**Calculated density and volume per atom of crystals with the rock-salt structure**

The table below holds the density and volume per atom of 9 crystals with the rock-salt structure, obtained from PBEsol+D3(BJ) calculations performed in Quantum ESPRESSO. Unlike the other columns, the mean atomic mass comes directly from the formula, not from the calculations.

```
crystal  density (g/cm³)  mean atomic mass (u)  volume per atom (Å³)
HgSe               10.55                 139.8                 22.00
AgI                 7.64                 117.4                 25.51
HgS                 9.84                 116.3                 19.63
AgBr                7.13                  93.9                 21.87
CdS                 6.28                  72.2                 19.10
SrO                 5.26                  51.8                 16.35
GaN                 7.54                  41.9                  9.22
ZnO                 7.11                  40.7                  9.51
MgO                 3.68                  20.2                  9.10
```

- In most cases, the mean atomic mass is higher where the volume per atom is larger.
- AgI departs from this trend: its volume per atom of 25.51 Å³ exceeds the 22.00 Å³ of HgSe, yet its mean atomic mass of 117.4 u is lower than the 139.8 u of HgSe.
- The mean volume per atom is 11.65 Å³ among the 3 crystals that contain oxygen and 19.55 Å³ among the others.
- At the extremes of volume per atom lie AgI, with 25.51 Å³, and MgO, with 9.10 Å³.